**Crystals of 5 elements: band gap, density and mean nearest-neighbour distance**

Below are calculated values of band gap, density and mean nearest-neighbour distance for 10 crystals of 5 elements. The calculations used LDA in CP2K 2026.2. The column of mean atomic mass comes from the formula, not from the calculations.

| crystal | structure | band gap (eV) | density (g/cm³) | mean nearest-neighbour distance (Å) | mean atomic mass (u) |
|---|---|---|---|---|---|
| MgZnGaAgS4 | I-4 | 1.62 | 4.006 | 2.3216 | 49 |
| Zn2AlAgS3O | Cm | 0.99 | 4.553 | 2.0744 | 47 |
| CsKInAgBr6 | F-43m | 0.00 | 4.685 | 2.8958 | 87 |
| AlGa2InPN3 | Pm | 0.00 | 5.282 | 2.0025 | 44 |
| TiSn3Te3SeS4 | Cm | 0.00 | 5.306 | 2.5762 | 83 |
| MnAlCdAgO4 | I-4 | 0.00 | 5.862 | 1.9095 | 46 |
| Y6GaPbBC | P4mm | 0.00 | 6.125 | 2.5890 | 83 |
| Ga2In2BiSbAs2 | Pm | 0.00 | 6.213 | 2.5390 | 106 |
| Al2GaCd3Bi3Te3 | Cm | 0.00 | 6.355 | 2.6977 | 123 |
| Ti5NiSiPbB | Pm | 0.00 | 6.998 | 2.3947 | 60 |

A larger band gap usually goes with a lower density here. This is a tendency, not a strict rule. The 3 crystals that contain sulfur have a mean density of 4.622 g/cm³. The others have a mean of 5.931 g/cm³.